**The density and mean nearest-neighbour distance of crystals that contain cadmium, as calculated**

Below, the density and mean nearest-neighbour distance are listed for 18 crystals that contain cadmium. These values were obtained from calculations with PBEsol in VASP 6.6.1. Unlike the other columns, the mean atomic mass follows from the formula and not from the calculations.

| crystal | structure | density (g/cm³) | mean nearest-neighbour distance (Å) | mean atomic mass (u) |
|---|---|---|---|---|
| NaLiCdSiO4 | Pmm2 | 4.456 | 1.936 | 29 |
| MgZn4CdO6 | Cm | 5.469 | 1.987 | 41 |
| ZnCdGeO3 | P3m1 | 5.737 | 1.996 | 50 |
| MgCdHg4O6 | P3m1 | 8.771 | 2.142 | 86 |
| CdCu2SiS4 | Pmn2_1 | 4.391 | 2.225 | 49 |
| K4ZnCd3O6 | P1 | 4.490 | 2.235 | 47 |
| CdCu2GeS4 | Aem2 | 4.703 | 2.294 | 55 |
| CdHgAs2P2 | C222 | 6.213 | 2.391 | 87 |
| Be5CdSb4 | P-42m | 5.200 | 2.496 | 64 |
| GaCdPd10As2 | Pmmm | 10.718 | 2.551 | 100 |
| TiCdCu2Te4 | I-42m | 5.894 | 2.597 | 100 |
| Cd8Te4SeS3 | P3m1 | 5.527 | 2.613 | 99 |
| Cd4Te3Se | Cm | 5.790 | 2.728 | 114 |
| CdSnSb2 | P-4m2 | 5.749 | 2.795 | 119 |
| Cd3PbTe4 | P-43m | 5.883 | 2.865 | 132 |
| CdPbTe2 | P4/mmm | 7.882 | 3.111 | 144 |
| La3CdHg2 | P-3m1 | 9.062 | 3.286 | 155 |
| Ca3La3CdPb | R-3m | 5.686 | 3.477 | 107 |

The density and the mean atomic mass broadly rise together: the crystals with a higher density mostly have a higher mean atomic mass. An exception is seen with MgCdHg4O6 and CdSnSb2: MgCdHg4O6 has the higher density (8.771 g/cm³ against 5.749 g/cm³), yet its mean atomic mass (86 u) is lower than that of CdSnSb2 (119 u). The heavier atoms of CdSnSb2 would by themselves give a higher density. This is outweighed, however, by a volume per atom of 34.273 Å³, against 16.331 Å³ for MgCdHg4O6, and since density is mean atomic mass divided by volume per atom, CdSnSb2 ends up the less dense of the two.